### Table of outward shift of the neighbours and maximum shift of a host atom for germanium vacancies in crystals that contain germanium

The table lists outward shift of the neighbours and maximum shift of a host atom for 8 germanium vacancies in crystals that contain germanium, calculated at the r2SCAN level with the unnamed plane-wave code.

```json
[
  {"crystal": "HfNiGe", "crystal structure": "half-Heusler", "defect": "Ge vacancy, cell of 23 atoms", "mean outward shift of neighbours (Å)": 0.1, "max. shift of a host atom (Å)": 0.1},
  {"crystal": "SiGe", "crystal structure": "R-3m", "defect": "Ge vacancy, cell of 63 atoms", "mean outward shift of neighbours (Å)": -0.2, "max. shift of a host atom (Å)": 0.2},
  {"crystal": "Ge3SnTe2Se2", "crystal structure": "Pm", "defect": "Ge vacancy (site 1 of 3), cell of 31 atoms", "mean outward shift of neighbours (Å)": 0.2, "max. shift of a host atom (Å)": 0.2},
  {"crystal": "TiNbGe4", "crystal structure": "F222", "defect": "Ge vacancy (14-fold site), cell of 35 atoms", "mean outward shift of neighbours (Å)": -0.1, "max. shift of a host atom (Å)": 0.3},
  {"crystal": "Si2Ge", "crystal structure": "C2/m", "defect": "Ge vacancy (next to 3 Ge and 1 Si), cell of 71 atoms", "mean outward shift of neighbours (Å)": -0.2, "max. shift of a host atom (Å)": 0.3},
  {"crystal": "SiGe13", "crystal structure": "R3m", "defect": "Ge vacancy (site 10 of 13), cell of 41 atoms", "mean outward shift of neighbours (Å)": -0.3, "max. shift of a host atom (Å)": 0.4},
  {"crystal": "Ge3Sn", "crystal structure": "Pmn2_1", "defect": "Ge vacancy (site 5 of 6), cell of 31 atoms", "mean outward shift of neighbours (Å)": -0.3, "max. shift of a host atom (Å)": 0.4},
  {"crystal": "Ge7Sn", "crystal structure": "Amm2", "defect": "Ge vacancy (site 3 of 5), cell of 31 atoms", "mean outward shift of neighbours (Å)": -0.6, "max. shift of a host atom (Å)": 2.2}
]
```

Where the maximum shift of a host atom is larger, the outward shift of the neighbours is mostly smaller. The tendency does not hold for the Ge vacancy in TiNbGe4 and the Ge vacancy in SiGe. With a larger maximum shift of a host atom (0.3 Å against 0.2 Å), the Ge vacancy in TiNbGe4 still has a larger outward shift of the neighbours (-0.1 Å against -0.2 Å). Among these crystals, the largest maximum shift of a host atom belongs to the Ge vacancy in Ge7Sn and the smallest maximum shift of a host atom to the Ge vacancy in HfNiGe.